Calculations with r2SCAN in the unnamed code were made for 9 crystals of space group R-3m, and the volume per atom, formation energy and Fermi velocity obtained from them are listed below.

\begin{tabular}{lrrr}
\hline
crystal & volume per atom (Å³) & formation energy (eV/atom) & mean Fermi velocity (×10⁵ m/s) \\
\hline
CdSiN2 & 15.5 & 0.347 & 2.238 \\
MgTi & 19.1 & 0.207 & 2.625 \\
LaCo2Ge & 17.8 & -0.251 & 2.815 \\
NiAg & 13.9 & 0.329 & 3.956 \\
Sc2GeS & 19.5 & -1.548 & 5.159 \\
Ta2CS & 13.8 & -0.792 & 5.551 \\
RhIr & 14.0 & -0.021 & 6.306 \\
AlNi & 12.2 & -0.404 & 6.633 \\
InSb & 28.2 & -0.047 & 9.759 \\
\hline
\end{tabular}

The largest volume per atom in the table was that of InSb, 28.2 Å³, and the smallest was that of AlNi, 12.2 Å³. The values of the Fermi velocity were scattered without a clear pattern when set against the volume per atom.